**Table of density, minimum direct gap and volume per atom for crystals that contain oxygen**

Included here are 10 crystals that contain oxygen, each with its density, minimum direct gap and volume per atom. The calculations were carried out in GPAW at the PBEsol level.

| crystal | density (g/cm³) | minimum direct gap (eV) | volume per atom (Å³) |
|---|---|---|---|
| ZrHfSi2O8 (P422) | 6.5 | 3.57 | 9.6 |
| TaVO5 (P-1) | 6.7 | 1.79 | 11.1 |
| ScOF (P2_1/c) | 3.9 | 4.67 | 11.2 |
| YSc2InO6 (R32) | 5.3 | 2.23 | 12.2 |
| SiCO4 (Imm2) | 2.3 | 5.36 | 12.4 |
| YNbO4 (Pmn2_1) | 5.5 | 2.79 | 12.5 |
| Sc2Ge2O7 (C2/m) | 4.2 | 4.29 | 12.5 |
| LuAuO2 (P6_3/mmc) | 10.8 | 2.51 | 15.5 |
| SrO (NiAs type) | 5.2 | 3.05 | 16.7 |
| ZnCdSnO3 (Pmm2) | 5.6 | 0.74 | 17.0 |

On the whole, minimum direct gap and density move in opposite directions: where the minimum direct gap is larger, the density tends to be lower. The trend does not hold for ZrHfSi2O8 and YSc2InO6. Although ZrHfSi2O8 has the larger minimum direct gap of the two (3.57 eV versus 2.23 eV), its density of 6.5 g/cm³ is higher than that of YSc2InO6 (5.3 g/cm³). Of the crystals listed, ZnCdSnO3 has the smallest minimum direct gap (0.74 eV) and SiCO4 the largest (5.36 eV).